# Crystals of two elements: computed densities

For 17 crystals of two elements we compute the densities with PBE+TS in VASP 6.6.1. The table gives the values. We compute the mean atomic mass from the formula rather than from the simulations.

| crystal | structure | mean atomic mass (u) | density (g/cm³) |
|---|---|---|---|
| BN | zinc blende | 12.4 | 3.5 |
| GeH | P-3m1 | 36.8 | 3.5 |
| TiAl | CsCl type | 37.4 | 4.2 |
| CoO | WC type | 37.5 | 6.8 |
| CaNi2 | cubic Laves | 52.5 | 6.4 |
| BeTe | zinc blende | 68.3 | 5.1 |
| GaAs | zinc blende | 72.3 | 5.1 |
| GaAs | Amm2 | 72.3 | 3.9 |
| TaS2 | P6_3/mmc | 81.7 | 7.3 |
| BaS | rock salt | 84.7 | 4.2 |
| PtS2 | CdI2 type | 86.4 | 7.9 |
| HfC | rock salt | 95.3 | 13.1 |
| YSb | rock salt | 105.3 | 6.0 |
| InTe | rock salt | 121.2 | 6.7 |
| SnTe | rock salt | 123.2 | 6.4 |
| HgSe | zinc blende | 139.8 | 7.8 |
| PbSe | rock salt | 143.1 | 8.1 |

Sorting by density, we find that the mean atomic mass mostly rises along with it. CoO departs from this tendency. Its density is higher than that of BaS (6.8 g/cm³ against 4.2 g/cm³), but its mean atomic mass is lower (37.5 u against 84.7 u). Although BaS has the heavier atoms, its density is lower than that of CoO. Each atom in BaS occupies 33.79 Å³, compared with 9.17 Å³ in CoO, and this larger volume outweighs the extra mass. A further exception appears for TaS2 and YSb. Although TaS2 has the higher density, with 7.3 g/cm³ against 6.0 g/cm³ for YSb, the calculation gives TaS2 a mean atomic mass of 81.7 u, which is lower than the 105.3 u of YSb. Density is mean atomic mass over volume per atom. The atoms of YSb are heavier than those of TaS2, but they also take up more room, 29.05 Å³ against 18.47 Å³. This larger volume makes YSb the less dense crystal. The density barely separates CoO (6.8 g/cm³) from InTe (6.7 g/cm³), while the mean atomic mass does: 37.5 u against 121.2 u.